**Computed effective electron mass and elastic constant C13 for a set of crystals that contain sulfur**

We begin with a table of 15 crystals that contain sulfur and their effective electron mass and elastic constant C13. The values come from calculations with PBEsol+D3, carried out in SIESTA.

```
crystal     structure  electron mass (mₑ)  C13 (GPa)
Al4Se3S          P3m1                 0.7         15
Al2SeS         P6_3mc                 0.5         15
LiInS2           R-3m                 0.4         28
SiPbCS            R3m                 0.3          8
Mg4TeS3          P3m1                 0.2         40
Li2CdSnS4       I-42m                 0.2         37
Mg3Te2S         I-4m2                 0.2         43
Zn4TeS3          P3m1                 0.2         52
CdZnS2           P3m1                 0.1         57
In2HgS4           I-4                 0.1         33
ZnCd3SeS3         R3m                 0.1         61
MgCd3Se2S2       P3m1                 0.1         51
Zn3Te2S         I-4m2                 0.1         65
In2SeS         P6_3mc                 0.1         20
Cd5TeSe2S2      I-4m2                 0.1         60
```

There is a tendency in the table for the elastic constant C13 to be lower where the effective electron mass is larger. The tendency is not without exceptions. Compare Zn4TeS3 with In2SeS: the effective electron mass of Zn4TeS3, 0.2 mₑ, is larger than the 0.1 mₑ of In2SeS, and yet the elastic constant C13 of Zn4TeS3, 52 GPa, is higher than that of In2SeS, 20 GPa. The 4 crystals that contain zinc have a mean elastic constant C13 of 59 GPa, while the others average 32 GPa. Whether all of these crystals can be made is a question that calculations of this kind leave open, and some of them exist only on paper.